Point defects in crystals that contain silicon: change in volume per atom and distance to the site's neighbours

We calculated the change in volume per atom and distance to the site's neighbours of 10 point defects in crystals that contain silicon. The method was PBE. The program was Quantum ESPRESSO 7.5. The results are collected in the table below.

| crystal | crystal structure | defect | change in volume (%) | mean distance to neighbours (Å) |
|---|---|---|---|---|
| Si2Ge3Sn | P3m1 | Sb-doped, cell of 36 atoms | 2.14 | 2.721 |
| Si5Sn | P3m1 | Mg-doped, cell of 24 atoms | 2.12 | 2.636 |
| Cr3Si | Pm-3n | 25% Ga | 1.34 | 2.560 |
| NbV2WSi8 | Pmmm | Ti-doped, cell of 24 atoms | 1.27 | 2.634 |
| NbNiSi | half-Heusler | Hf-doped, cell of 24 atoms | 0.68 | 2.487 |
| TiSiC2 | P3m1 | Ta-doped, cell of 36 atoms | 0.60 | 2.052 |
| Si2GeC | P3m1 | 6.25% Ga | 0.45 | 2.167 |
| Si3C | C2/m | B-doped, cell of 32 atoms | 0.42 | 1.689 |
| SiO2 | I-42d | Ge-doped, cell of 24 atoms | 0.16 | 1.750 |
| Si5SnC6 | P3m1 | 5.56% N | −0.56 | 1.945 |

Let us start with the change in volume per atom. Sb-doped Si2Ge3Sn has the largest change in volume per atom in the table, at 2.14 %. Si5SnC6 with 5.56% N has the smallest, at −0.56 %. There is a tendency in the table. Crystals with a larger change in volume per atom generally show a larger distance to the site's neighbours. It holds for most crystals, but not necessarily for all. Take B-doped Si3C and Si5SnC6 with 5.56% N as a counterexample. Their change in volume per atom values are 0.42 % and −0.56 %. Their distance to the site's neighbours values are 1.689 Å and 1.945 Å. So B-doped Si3C has the larger change in volume per atom, but its distance to the site's neighbours is smaller.